We consider 11 point defects in crystals that contain oxygen. Their maximum atomic spin moment and maximum gap near the Fermi level were calculated at the PBE+rVV10L level with VASP and are listed in the table. The calculations start from structures that had been relaxed with PBE.

```
crystal     crystal structure                                                                  defect  max. spin moment of an atom (μB)  max. gap near the Fermi level (eV)
NaAlO2                   R-3m  Na vacancy, +1.2% biaxial strain in the (0001) plane, cell of 27 atoms                             0.089                               4.461
Al2GaInO6                  R3                                              Cd-doped, cell of 40 atoms                             0.117                               2.308
Na2LiRh3O6               C2/m                                               P-doped, cell of 36 atoms                             0.150                               0.724
HfO2                   Pca2_1                                               P-doped, cell of 24 atoms                             0.317                               1.781
LiTa2AgO6                  R3                              Ta vacancy (site 2 of 2), cell of 39 atoms                             0.324                               2.140
Zn2GeSnO6                  R3                                            Sn vacancy, cell of 39 atoms                             0.331                               1.340
YTaO4                    P2/c                                              Cl-doped, cell of 24 atoms                             0.445                               3.438
HfSiO4                   Cmmm                                            Si vacancy, cell of 23 atoms                             0.465                               2.558
Zr2SiGeO8                Cmm2                              Zr vacancy (site 2 of 2), cell of 23 atoms                             0.466                               2.204
SiO2                 P4_2/mnm      N-doped, −3.6% biaxial strain in the (001) plane, cell of 24 atoms                             0.535                               4.543
Zr2HfTiO8                  Pm                              Zr vacancy (site 1 of 2), cell of 23 atoms                             0.783                               2.131
```

The values of the maximum gap near the Fermi level span a range between P-doped Na2LiRh3O6, at 0.724 eV, and N-doped SiO2, at 4.543 eV. Within this table, the maximum gap near the Fermi level and the maximum atomic spin moment show no clear relation. Although the maximum gap near the Fermi level of the Ta vacancy in LiTa2AgO6 (2.140 eV) is close to that of the Zr vacancy in Zr2HfTiO8 (2.131 eV), their maximum atomic spin moments differ clearly, at 0.324 μB and 0.783 μB.